For 10 crystals of space group Pm I ran PW91 calculations in GPAW to get the band gap and effective electron mass. The values are in the table. The crystal structures had been relaxed with PBE before these calculations. I took the mean atomic mass from the formula, not from the calculations.

| crystal | band gap (eV) | mean atomic mass (u) | electron mass (mₑ) |
|---|---|---|---|
| Si5GeN8 | 3.931 | 23.2 | 0.47 |
| Al3GaB2P6 | 0.906 | 29.8 | 0.40 |
| AlGaBP3 | 0.904 | 33.4 | 0.48 |
| Mg3Zn4CdO8 | 1.270 | 35.9 | 0.22 |
| AlGa3B2P6 | 0.862 | 37.0 | 0.49 |
| Ga2BP3 | 0.782 | 40.5 | 0.31 |
| Na2SbH2I | 0.453 | 49.4 | 0.11 |
| Al3GaIn4As2P6 | 0.378 | 59.1 | 0.07 |
| MgCdPb2O4 | 2.018 | 76.9 | 0.60 |
| Mg3CdHg2Te6 | 0.474 | 112.7 | 0.06 |

The effective electron mass and the band gap tend to rise together in this table, although a few rows break the pattern. Compare AlGa3B2P6 and Mg3Zn4CdO8. The effective electron mass of AlGa3B2P6 is larger (0.49 mₑ against 0.22 mₑ), and still its band gap is smaller (0.862 eV against 1.270 eV). Of all rows, MgCdPb2O4 shows the largest effective electron mass, at 0.60 mₑ. The smallest effective electron mass belongs to Mg3CdHg2Te6, at 0.06 mₑ.